## Distance to the site's neighbours, change in volume per atom and density of states near the Fermi level across point defects in crystals that contain silicon

Here are 10 point defects in crystals that contain silicon, each with its distance to the site's neighbours, change in volume per atom and density of states near the Fermi level. The numbers come from calculations with LDA, run in CP2K.

| crystal | crystal structure | defect | mean distance to neighbours (Å) | change in volume (%) | DOS within 0.4 eV of the Fermi level (states/eV per atom) |
|---|---|---|---|---|---|
| TiSi2 | Cmcm | 25% Sb | 3.0308 | 14.836 | 0.52 |
| TiVSi4 | P2_1/m | 12.5% Zn | 2.6822 | 0.458 | 0.35 |
| Ti4Si7Ge | C2 | 4.76% Ga | 2.6755 | 0.669 | 0.37 |
| NiSi | Pnma | 25% Ga, −0.5% biaxial strain in the (001) plane | 2.4445 | 2.093 | 0.26 |
| CoNiSi4 | R-3m | 6.25% Ge | 2.3276 | 0.940 | 0.20 |
| Si3Ge2C | P3m1 | 25% P | 2.2583 | −3.487 | 0.24 |
| Si7Ge3C4 | R3m | 25% P | 2.2496 | 10.586 | 0.24 |
| Si4GeC3 | P-43m | 12.5% Ga | 2.1065 | 1.334 | 0.20 |
| SiC | Cm | N-doped, cell of 30 atoms | 2.1040 | 2.481 | 0.14 |
| Si4GeC | P3m1 | P-doped, cell of 24 atoms | 2.0180 | −0.442 | 0.16 |

The distance to the site's neighbours and the density of states near the Fermi level mostly move together. A larger distance to the site's neighbours usually comes with a higher density of states near the Fermi level. Compare CoNiSi4 with 6.25% Ge with Si7Ge3C4 with 25% P. The distance to the site's neighbours is 2.3276 Å for CoNiSi4 with 6.25% Ge and 2.2496 Å for Si7Ge3C4 with 25% P. The density of states near the Fermi level is 0.20 states/eV per atom for CoNiSi4 with 6.25% Ge and 0.24 states/eV per atom for Si7Ge3C4 with 25% P. So CoNiSi4 with 6.25% Ge has the larger distance to the site's neighbours but the lower density of states near the Fermi level. The 3 crystals that contain titanium have a mean density of states near the Fermi level of 0.41 states/eV per atom. The others average 0.21 states/eV per atom.